## Results for crystals of space group Pmm2: minimum direct gaps

Using Quantum ESPRESSO 7.5 with PBEsol, we obtained the minimum direct gaps of 7 crystals of space group Pmm2, listed in the table below. Unlike the other columns, the mean atomic mass comes from the formula and not from the calculations.

| crystal | mean atomic mass (u) | minimum direct gap (eV) |
|---|---|---|
| CaHgAsI | 110.6 | 1.5 |
| Cs2Pb2Br3F3 | 97.7 | 2.8 |
| CaCdAsI | 88.6 | 1.4 |
| CaZnAsI | 76.8 | 1.6 |
| ZrSnPb2O6 | 72.0 | 2.4 |
| Ba2LaTaO6 | 69.1 | 3.2 |
| Al5BAs6 | 49.6 | 0.8 |

At the top of the minimum direct gap range stands Ba2LaTaO6 with 3.2 eV. At the bottom stands Al5BAs6 with 0.8 eV. Across the table, the mean atomic mass and the minimum direct gap vary without a clear connection.